For 16 crystals that contain palladium, the Debye temperature, elastic constant C11 and minimum optical phonon frequency were calculated with PET-OMat-S, using UPET 0.3.1. The results are collected in the following table.

```
crystal               elastic Debye temperature (K)  C11 (GPa)  min. optical phonon at Γ (cm⁻¹)
PdRuSi (P-62m)                                  333      258.0                            53.51
Fe2PdPt (P4mm)                                  238      241.0                            80.73
ZrPd5 (F-43m)                                   313      227.9                           −48.61
CoNi4Pd5 (P-6m2)                                335      262.4                            32.66
GaPd2 (P-62m)                                   272      208.8                            69.79
MnFe6PdPt2 (P4mm)                               348      267.9                            53.34
Ni6PdPt (P4/mmm)                                398      270.2                           107.36
Zr2ZnPd (P4/mmm)                                231      133.8                            80.04
In2Ni2Pd (P3m1)                                 244      148.3                            55.20
Fe2Ni2Pd5Si (P4/mmm)                            337      223.7                            50.95
MnFe2Ni5Pd4 (P4mm)                              407      197.8                            89.25
Co2Ni3Pd (P3m1)                                 450      335.7                            65.99
Fe3Pd (P-6m2)                                   490      318.6                           105.74
Sc2Pd3Ru3C2 (P-4m2)                             336      321.1                            64.01
HfPdO3 (R-3)                                    333      237.3                           101.64
NiPd (P4/nmm)                                   352      265.2                           113.85
```

The values of the elastic constant C11 spanned the range between Zr2ZnPd, with 133.8 GPa, and Co2Ni3Pd, with 335.7 GPa. The elastic constant C11 and the Debye temperature went largely together: a higher elastic constant C11 usually came with a higher Debye temperature.

One exception was PdRuSi: its elastic constant C11 was higher than that of MnFe2Ni5Pd4 (258.0 GPa against 197.8 GPa), yet its Debye temperature, 333 K, was lower than the 407 K of MnFe2Ni5Pd4. Fe2PdPt and Fe2Ni2Pd5Si also ran against the tendency. Fe2PdPt had the higher elastic constant C11, 241.0 GPa against 223.7 GPa, but its Debye temperature was lower, 238 K compared with 337 K.

The phonon frequencies were listed with imaginary modes given as negative numbers. Any such mode meant that the structure, as built, was not stable. Such calculations left open whether all these crystals could be made. Some of them had never existed except on paper.